Calculations with MACE-MPA-0, carried out in MACE, give the formation energy, mean nearest-neighbour distance and density of the 6 crystals that contain ruthenium listed below. No calculation is needed for the mean atomic mass, which is given by the formula. Whether all of these crystals can actually be made is not shown by calculations of this kind, and some of them exist only on paper.

| crystal | formation energy (eV/atom) | mean nearest-neighbour distance (Å) | density (g/cm³) | mean atomic mass (u) |
|---|---|---|---|---|
| MgRuO3 (R-3) | -1.71 | 2.0205 | 5.309 | 34.7 |
| Co6NiRuSi16 (Fm-3m) | -0.44 | 2.3340 | 5.028 | 40.1 |
| CoNi2RuSi8 (P4mm) | -0.39 | 2.3441 | 5.064 | 41.8 |
| Ru2SiGe (Pmn2_1) | -0.44 | 2.4780 | 8.734 | 75.7 |
| NiRuSiGe (P4mm) | -0.30 | 2.4956 | 8.542 | 65.1 |
| Ti2Ta2AlRu5 (Amm2) | -0.63 | 2.6399 | 11.048 | 99.0 |

With 2.6399 Å, Ti2Ta2AlRu5 shows the largest mean nearest-neighbour distance of the set, whereas MgRuO3, at 2.0205 Å, shows the smallest mean nearest-neighbour distance. On the whole, a larger mean nearest-neighbour distance goes with a higher mean atomic mass in this table. NiRuSiGe and Ru2SiGe run against this tendency: the mean nearest-neighbour distance of NiRuSiGe is larger (2.4956 Å against 2.4780 Å), yet its mean atomic mass is lower (65.1 u against 75.7 u).